Calculated maximum zone-centre phonon frequency without LO shift, lattice thermal conductivity at 300 K, mean nearest-neighbour distance and minimum optical phonon frequency for crystals of three elements

Below are the maximum zone-centre phonon frequency without LO shift, lattice thermal conductivity at 300 K, mean nearest-neighbour distance and minimum optical phonon frequency of 16 crystals of three elements, each calculated with PET-MAD-S 1.6 using UPET.

| crystal | structure | max. phonon at Γ, no LO shift (cm⁻¹) | lattice thermal conductivity at 300 K (W/(m K)) | mean nearest-neighbour distance (Å) | min. optical phonon at Γ (cm⁻¹) |
|---|---|---|---|---|---|
| MgZnSe2 | Pmc2_1 | 297.32 | 13.7 | 2.49 | 52.3 |
| Zn4SeS3 | Pmm2 | 327.35 | 19.4 | 2.35 | 70.2 |
| Si2As2O | Cmc2_1 | 894.87 | 19.1 | 1.94 | 74.9 |
| MgZn3Se4 | I-42m | 298.63 | 14.6 | 2.47 | 76.7 |
| MgZnSe2 | P-4m2 | 308.62 | 17.2 | 2.49 | 78.7 |
| ZnCdO2 | P-4m2 | 503.11 | 20.5 | 2.03 | 101.4 |
| RbZnF3 | cubic perovskite | 376.13 | 3.6 | 2.22 | 124.6 |
| CaZn2N2 | P-3m1 | 467.05 | 10.0 | 2.17 | 154.1 |
| Hf2N2O | I4/mmm | 770.22 | 18.2 | 2.03 | 157.5 |
| Al3P2N | Imm2 | 658.26 | 55.7 | 2.07 | 169.0 |
| HfNiSn | half-Heusler | 229.62 | 17.8 | 2.63 | 169.4 |
| GaAlN2 | R3m | 720.64 | 150.3 | 1.90 | 186.7 |
| MgZnO2 | P-4m2 | 544.49 | 41.0 | 1.97 | 188.4 |
| ZrNiSn | half-Heusler | 220.07 | 14.3 | 2.65 | 195.1 |
| Si3GeO8 | Cmmm | 912.73 | 43.8 | 1.77 | 217.6 |
| AlBN2 | R3m | 1047.96 | 34.1 | 1.64 | 320.3 |

- I see a tendency for a higher lattice thermal conductivity at 300 K to go with a smaller mean nearest-neighbour distance. It is not without exceptions.
- HfNiSn and RbZnF3 do not fit the tendency. With 17.8 W/(m K) against 3.6 W/(m K), HfNiSn has the higher lattice thermal conductivity at 300 K, while its mean nearest-neighbour distance of 2.63 Å is larger than the 2.22 Å of RbZnF3.
- The crystals that contain aluminium, 3 in number, average 80.0 W/(m K) in lattice thermal conductivity at 300 K, while the rest average 19.5 W/(m K).
- The highest lattice thermal conductivity at 300 K in the table belongs to GaAlN2, at 150.3 W/(m K), and the lowest to RbZnF3, at 3.6 W/(m K).